Crystals that contain nickel: maximum zone-centre phonon frequency without LO shift, minimum optical phonon frequency and density

The table lists the maximum zone-centre phonon frequency without LO shift, minimum optical phonon frequency and density of 10 crystals that contain nickel, calculated with r2SCAN in the unnamed code.

```
crystal,structure,"max. phonon at Γ, no LO shift (cm⁻¹)",min. optical phonon at Γ (cm⁻¹),density (g/cm³)
NiPt3,Cu3Au type,204,117,18.7
NiMo,Pmma,253,62,10.0
NiPdSn,I4/mmm,220,76,9.8
NiCu2Ag,I4/mmm,242,142,9.7
FeNi3,Cu3Au type,292,215,8.9
GaNi4Ge3,Im-3m,220,31,8.7
NiAs,NiAs type,283,117,7.9
Ga2Ni,P-3m1,244,81,7.9
NiRuSi2,P2_1,439,144,7.5
Ni2AsBr,P-4m2,328,100,6.1
```

In terms of density, NiPt3 (18.7 g/cm³) and Ni2AsBr (6.1 g/cm³) mark the two ends of the range. Maximum zone-centre phonon frequency without LO shift and density broadly run against each other in this set, with a higher maximum zone-centre phonon frequency without LO shift usually matched by a lower density. NiMo and GaNi4Ge3 run against this tendency. The maximum zone-centre phonon frequency without LO shift of NiMo is higher (253 cm⁻¹ against 220 cm⁻¹), yet its density is higher (10.0 g/cm³ against 8.7 g/cm³).